Computed in-plane Young's modulus and electron affinity for single layers

Here we compare 8 single layers by their in-plane Young's modulus and electron affinity. Every value comes from an LDA calculation in SIESTA 5.4.2.

```
crystal   in-plane Young's modulus (N/m)  electron affinity (eV)
MgH2O2                              67.7                    0.72
ZnH2O2                              49.5                    1.19
InS                                 57.9                    4.41
Bi2Te2Se                            58.1                    4.65
ZrSe2                               70.7                    5.45
SnSeS                               67.4                    5.51
ZnGeBr6                             26.0                    5.63
SnO2                               125.5                    5.98
```

This set of crystals reveals no clear connection between the in-plane Young's modulus and the electron affinity. With an in-plane Young's modulus of 67.7 N/m against 67.4 N/m, MgH2O2 and SnSeS look alike, yet their electron affinities differ clearly: 0.72 eV for MgH2O2, 5.51 eV for SnSeS. Between MgH2O2, at 0.72 eV, and SnO2, at 5.98 eV, lie the electron affinities of all the other crystals. On average, the electron affinity comes to 2.63 eV for the 3 crystals that contain oxygen and to 5.13 eV for the rest.